# Formation energies for crystals that contain nitrogen

The table below gives calculated formation energies for 7 crystals that contain nitrogen, obtained with PBEsol as implemented in SIESTA. Mean atomic masses are included for reference and are derived from the formulae, not from the calculations.

```
crystal  structure  formation energy (eV/atom)  mean atomic mass (u)
Y2Sc3N5       Immm                     -2.1900                 38.27
In4C3N       Pm-3m                      1.1222                 63.66
Zr2HfN3       Cmcm                     -2.1664                 67.16
AlAs2N3         R3                      0.0666                 36.47
HfSi5N8      F-43m                     -1.2944                 30.78
GaC2N         Pmm2                      0.5569                 26.94
GaInN2       P-4m2                     -0.4174                 53.14
```

Of the crystals listed, Y2Sc3N5 has the lowest formation energy (-2.1900 eV/atom) and In4C3N the highest (1.1222 eV/atom). The mean atomic mass of a crystal here gives little indication of its formation energy.